**Table of lattice parameter a and density: crystals of space group P4/mmm that contain sulfur**

The table below lists the lattice parameter a and density of 11 crystals of space group P4/mmm that contain sulfur, all calculated with PBEsol in GPAW 26.7.0.

```
crystal    a (Å)  density (g/cm³)
LaAlGa2S6  4.423            3.946
Ge4Se3S    3.895            5.571
BaGeSO2    4.102            5.819
Pb4Se3S    4.272            8.239
LaGa2InS6  4.611            4.575
Sn4Se3S    4.155            6.063
ZrTi2PbS6  4.412            5.012
Sr6CSN2    4.950            4.046
Na4SeS     4.690            2.306
WTeS6      4.817            3.663
WMoS6      4.635            3.934
```

Where the density is higher, the lattice parameter a is mostly smaller, though not in every case. It does not hold for Pb4Se3S against Ge4Se3S: density 8.239 g/cm³ against 5.571 g/cm³, but lattice parameter a 4.272 Å against 3.895 Å, so the lattice parameter a of Pb4Se3S is larger.